### Net spin moment per atom, formation energy and volume per atom of crystals of space group P4/m

I calculated the net spin moment per atom, formation energy and volume per atom of 8 crystals of space group P4/m with PBE, using VASP 6.6.1, and collect the results in the table below. Unlike the other columns, the mean atomic mass is not a result of the calculations but is fixed by the formula.

| crystal | net moment per atom (μB) | formation energy (eV/atom) | mean atomic mass (u) | volume per atom (Å³) |
|---|---|---|---|---|
| Ca7Ni4Ge13 | 0.00 | -0.51 | 60.81 | 19.52 |
| Fe5NiRh4 | 2.02 | -0.01 | 74.96 | 13.20 |
| V3AsP | 0.13 | -0.67 | 51.74 | 13.85 |
| MnRu10Mo5B4 | 0.20 | -0.15 | 79.43 | 12.77 |
| V5CrRu10B4 | 0.04 | -0.31 | 68.03 | 12.21 |
| Nb5CrRu10C4 | 0.14 | -0.02 | 78.76 | 13.15 |
| Fe5Rh4Ir | 2.11 | -0.01 | 88.31 | 13.63 |
| MnFeMo4B4 | 0.41 | -0.47 | 53.78 | 10.53 |

On the whole, the formation energy rises with the net spin moment per atom: where the net spin moment per atom is larger, the formation energy is mostly higher too. The trend breaks down for MnFeMo4B4 relative to Nb5CrRu10C4. Its net spin moment per atom is larger, at 0.41 μB against 0.14 μB, but its formation energy is lower, at -0.47 eV/atom against -0.02 eV/atom. I note that such calculations cannot tell whether each of these crystals can actually be made, and some exist only as hypothetical structures.